Below, the table shows the lattice parameter a and minimum optical phonon frequency of 10 crystals of space group Imm2 that contain nitrogen, as we calculate them with SevenNet-l3i5 in SevenNet.

| crystal | a (Å) | min. optical phonon at Γ (cm⁻¹) |
|---|---|---|
| ZrHfNb2MoN5 | 3.186 | -90.0 |
| YScGaN3 | 3.221 | -153.5 |
| ZrHfNb2VN5 | 3.149 | 55.7 |
| Zr2TaNb2N5 | 3.184 | -84.4 |
| ZrHfCrN3 | 3.072 | 102.0 |
| YScAlN3 | 3.166 | -216.4 |
| ZrHfTiN3 | 3.164 | 128.9 |
| YScInN3 | 3.338 | 123.0 |
| YSc2In2N5 | 3.308 | 98.7 |
| Hf2TiCN2 | 3.173 | 114.2 |

The minimum optical phonon frequency ranges from -216.4 cm⁻¹ for YScAlN3 up to 128.9 cm⁻¹ for ZrHfTiN3. For this set of crystals, knowing the lattice parameter a tells us little about the minimum optical phonon frequency. The series YScAlN3 -216.4 cm⁻¹, YScGaN3 -153.5 cm⁻¹, YScInN3 123.0 cm⁻¹ replaces one element by the next one down its group, and each step raises the minimum optical phonon frequency. We list imaginary phonon frequencies as negative numbers in the table. Whenever one appears, the structure is not stable in the form we give it.